**Comparing sheets that contain tellurium by layer spacing and mean nearest-neighbour distance**

The table below lists the layer spacing and mean nearest-neighbour distance of 15 sheets that contain tellurium, all calculated with PBE+D3(BJ) in CP2K 2026.2.

```
crystal,form,layer spacing (Å),mean nearest-neighbour distance (Å)
Bi2Sb2Te3Se3,2 layers,9.76,2.958
Sb2Te2S,3 layers,9.52,2.923
In3Te4,2 layers,13.39,2.952
Sb4Te4SeS,2 layers,9.74,2.924
BiSb3Te2Se4,2 layers,9.61,2.867
LaTe3,2 layers,13.06,3.192
GaSbTeSe2,2 layers,9.61,2.769
BiSbTe3,3 layers,10.09,3.074
Sb2TeSe2,2 layers,9.47,2.895
Al2TeSe,4 layers,8.29,2.551
BiSbTe2Se,3 layers,9.92,3.017
Sb2Te2Se,2 layers,9.87,2.998
Sb2Te3,3 layers,10.04,3.048
BiTeCl,3 layers,6.18,2.987
Bi3SbTe6,2 layers,10.15,3.077
```

No crystal in the table exceeds the mean nearest-neighbour distance of LaTe3, at 3.192 Å, and none falls below that of Al2TeSe, at 2.551 Å. Look down the table and a trend appears: crystals whose layer spacing is larger usually have a mean nearest-neighbour distance that is larger. Not every crystal fits. BiSb3Te2Se4 has a layer spacing of 9.61 Å and BiTeCl one of 6.18 Å, so the layer spacing of BiSb3Te2Se4 is larger. Yet the mean nearest-neighbour distance of BiSb3Te2Se4 is smaller: 2.867 Å against 2.987 Å.